Using SevenNet-l3i5 in SevenNet, we computed the defect formation energy and outward shift of the neighbours of 9 point defects in crystals that contain aluminium. The table summarizes these results.

```
crystal     crystal structure                                                                               defect  defect formation energy (eV)  mean outward shift of neighbours (Å)
Y3AlN4                  P-43m                                                          N vacancy, cell of 31 atoms                         3.129                                 0.393
VAlFe2                Heusler                                                   V-on-Fe antisite, cell of 32 atoms                         1.306                                 0.059
AlBN2                      Cm  Al vacancy (5-fold site), −0.5% biaxial strain in the (001) plane, cell of 31 atoms                         5.420                                 0.006
Al3Sb2As                 P3m1                                    Al-on-Sb antisite (site 1 of 4), cell of 48 atoms                         1.590                                −0.027
Al2NiCuPt                P3m1                                                         Pt vacancy, cell of 29 atoms                         2.061                                −0.066
Li3AlGa2O6                 Cm                                            O vacancy (site 3 of 4), cell of 35 atoms                         5.140                                −0.071
ScAlIn2O4               P-3m1                                                  Al-on-Sc antisite, cell of 32 atoms                         1.155                                −0.136
Al2SiO5                  Pnma                                           O vacancy (next to 3 Al), cell of 31 atoms                         7.320                                −0.149
Al3Ga4As7                 R3m                                           Ga vacancy (site 3 of 4), cell of 55 atoms                         2.064                                −0.271
```

The N vacancy in Y3AlN4 has the largest outward shift of the neighbours in the table, at 0.393 Å. The Ga vacancy in Al3Ga4As7 has the smallest, at −0.271 Å. The table gives no clear link between the defect formation energy and the outward shift of the neighbours.

All defects are neutral, and their energies are given for exchange of atoms with the pure elements.